**Crystals of three elements: minimum direct gap and effective electron mass**

Below are the minimum direct gap and effective electron mass of 7 crystals of three elements. They were calculated, not measured. The method was PW91, and the program was GPAW 26.7.0. The crystal structures had been relaxed with PBE before these calculations. The mean atomic mass is not a result of the calculations. It follows from the formula.

\begin{tabular}{lrrrr}
\hline
crystal & structure & minimum direct gap (eV) & electron mass (mₑ) & mean atomic mass (u) \\
\hline
Zn5Hg3S8 & P3m1 & 0.498 & 0.090 & 74.1 \\
Zn3HgS4 & P3m1 & 0.775 & 0.122 & 65.6 \\
Cu3I2Br & Imm2 & 0.547 & 0.124 & 87.4 \\
CdCO3 & R-3c & 3.548 & 0.566 & 34.5 \\
SiGeO4 & C222\_1 & 4.270 & 0.640 & 27.5 \\
SnSiO4 & C2 & 2.462 & 0.649 & 35.1 \\
LiTaO3 & R3c & 3.772 & 1.051 & 47.2 \\
\hline
\end{tabular}

- Crystals with a larger effective electron mass mostly have a larger minimum direct gap as well.
- Cu3I2Br does not fit this pattern when set beside Zn3HgS4. Its effective electron mass is larger, 0.124 mₑ against 0.122 mₑ. Its minimum direct gap is smaller, 0.547 eV against 0.775 eV.
- Taken together, the 4 crystals that contain oxygen average 0.726 mₑ in effective electron mass. The remaining crystals average 0.112 mₑ.
- A similar effective electron mass does not imply a similar minimum direct gap. SiGeO4 has 0.640 mₑ and SnSiO4 has 0.649 mₑ. The minimum direct gaps are 4.270 eV and 2.462 eV.